Table of longitudinal speed of sound, shear modulus and transverse speed of sound for crystals that contain silicon

For 13 crystals that contain silicon, the longitudinal speed of sound, shear modulus and transverse speed of sound were calculated with GFN1-xTB using tblite, and the results are collected below. The mean atomic mass is not a calculated result but follows from the chemical formula.

```
crystal             mean atomic mass (u)  longitudinal speed of sound (km/s)  shear modulus (GPa)  transverse speed of sound (km/s)
Si5SnC2 (Amm2)                        35                               6.819                   38                              3.26
Si2SnN4 (Imma)                        33                               8.682                  160                              5.30
Si7Sn (P-43m)                         39                               6.950                   40                              3.72
Si4Ge2PbC3 (I-4m2)                    50                               6.416                   65                              3.57
HfSi3C4 (Amm2)                        39                               7.193                   75                              3.82
Si5Ge5Sn2 (Cm)                        62                               5.230                   33                              2.81
Si6SnC (R3m)                          37                               6.658                   31                              3.16
Si5PbN8 (I-4)                         33                               7.752                   82                              4.14
SiGe (P-6m2)                          50                               5.899                   37                              3.22
Si2Ge4SnPb (I-4)                      84                               4.508                   30                              2.35
Si9Ge2Sn (Fmm2)                       43                               6.266                   30                              3.18
SiGe4Sn (P3m1)                        73                               4.667                   28                              2.42
Si4SnC5 (I-4m2)                       29                               9.264                  120                              5.37
```

Values of transverse speed of sound range from 2.35 km/s for Si2Ge4SnPb to 5.37 km/s for Si4SnC5. The transverse speed of sound is usually higher where the shear modulus is higher. Si5Ge5Sn2 runs against this trend: its shear modulus is higher than that of Si9Ge2Sn (33 GPa against 30 GPa), yet its transverse speed of sound is lower (2.81 km/s against 3.18 km/s).